**Computed refractive indices at 589 nm with excitons of crystals of four elements**

The table lists refractive indices at 589 nm with excitons for 10 crystals of four elements, calculated at the G0W0+BSE level with VASP. All crystal structures are those relaxed with r2SCAN before the present runs. The mean atomic mass is not a calculated result but follows from the formula.

```
crystal,mean atomic mass (u),"refractive index at 589 nm, with excitons"
Ba2HfTiO6 (P4/mmm),60,2.338
Ba2TaAlO6 (Fm-3m),58,2.104
BaCaSn2O6 (P4/mmm),51,2.020
Ba2ZrTiO6 (P4mm),51,2.210
Ba2ZrTiO6 (Fm-3m),51,2.328
Sc2ZrPbO6 (R32),48,2.488
LaYAl2O6 (P4/mmm),38,2.102
BaCaTi2O6 (P4/mmm),37,2.497
ZnGa2SiN4 (I-42m),36,2.239
Ca2ZrTiO6 (P4/mmm),32,2.214
```

The refractive index at 589 nm with excitons ranges from 2.020 for BaCaSn2O6 to 2.497 for BaCaTi2O6. No clear link between mean atomic mass and refractive index at 589 nm with excitons appears among these crystals.